Calculated work function and density of states near the Fermi level of films with (100) faces

Below are the work function and density of states near the Fermi level of 6 films with (100) faces. All values come from MS2 calculations run in GPAW. All calculations start from structures relaxed with PBE.

| crystal | crystal structure | film | work function (eV) | DOS within 0.2 eV of the Fermi level (states/eV per atom) |
|---|---|---|---|---|
| Au3Bi(100) | Pmmn | 9.3 Å | 4.71 | 0.4 |
| ZrPtGe2(100) | Pmn2_1 | 6.2 Å | 4.43 | 0.5 |
| CoPtSiGe(100) | P2_1 | 9.6 Å | 4.71 | 0.5 |
| GaBi(100) | P4/nmm | 7.0 Å | 4.33 | 0.6 |
| BaSn(100) | Cmcm | 8.1 Å | 3.20 | 1.1 |
| LiSc2Ga2(100) | P4/mbm | 6.9 Å | 3.48 | 1.1 |

The density of states near the Fermi level and the work function mostly move in opposite directions here. A crystal with a higher density of states near the Fermi level usually has a smaller work function.